The table lists the lattice parameter c, mean nearest-neighbour distance and density of 7 crystals of space group P4_2/mmc that contain palladium, calculated with PET-OMat-S in UPET 0.3.1.

```
crystal  c (Å)  mean nearest-neighbour distance (Å)  density (g/cm³)
PdO       5.39                                 2.05             7.91
PdS       6.10                                 2.34             5.95
PdSe      6.40                                 2.47             6.81
GaAuPd2   5.82                                 2.68            12.53
MgAuPd2   6.23                                 2.74            11.04
InAuPd2   6.10                                 2.81            12.62
TlAuPd2   6.14                                 2.85            14.22
```

Crystals with a larger mean nearest-neighbour distance tend to have a higher density as well. PdS departs from this trend. Its mean nearest-neighbour distance is larger than that of PdO (2.34 Å against 2.05 Å), yet its density is lower (5.95 g/cm³ against 7.91 g/cm³).